Worked example: lattice parameter b and lattice parameter c of crystals of space group Pmc2_1 that contain carbon

The table below lists the lattice parameter b and lattice parameter c of 6 crystals of space group Pmc2_1 that contain carbon, all calculated with PBEsol in the unnamed code.

| crystal | b (Å) | c (Å) |
|---|---|---|
| Hf2SiC | 4.97 | 6.6143 |
| Zr2SiC | 5.03 | 6.7201 |
| ZrHfSiC | 5.00 | 6.6767 |
| Ti2SiC | 4.68 | 6.2607 |
| Nb3BC | 6.06 | 6.0671 |
| Ta2SiC | 5.58 | 6.3031 |

In this table the lattice parameter b and the lattice parameter c show no clear relation to each other. In the series Ti2SiC 4.68 Å, Zr2SiC 5.03 Å, Hf2SiC 4.97 Å, one element moves down its group of the periodic table, but the lattice parameter b neither rises nor falls all the way.